## Calculated maximum atomic spin moments of crystals with the spinel structure

The maximum atomic spin moments of 7 crystals with the spinel structure were computed at the LDA level with GPAW. The table below gives the results. The geometries came from an earlier relaxation with PBE. Mean atomic masses were taken from the chemical formulas, not from the calculations.

```
crystal	mean atomic mass (u)	max. spin moment of an atom (μB)
LiMn2Te4	90	3.30
Mn2ZnSe4	70	3.48
V2ZnSe4	69	1.79
LiMn2Se4	62	3.07
Cr2CdS4	49	2.73
LiMn2S4	35	2.43
MgV2O4	27	1.58
```

Where the maximum atomic spin moment was larger, the mean atomic mass was usually higher too. An exception appeared between Cr2CdS4 and V2ZnSe4. The maximum atomic spin moment was 2.73 μB for Cr2CdS4 and 1.79 μB for V2ZnSe4, but the mean atomic mass was 49 u and 69 u, so the mean atomic mass of Cr2CdS4 was lower. Down one group of the periodic table, the maximum atomic spin moment rose steadily: LiMn2S4 2.43 μB, LiMn2Se4 3.07 μB, LiMn2Te4 3.30 μB.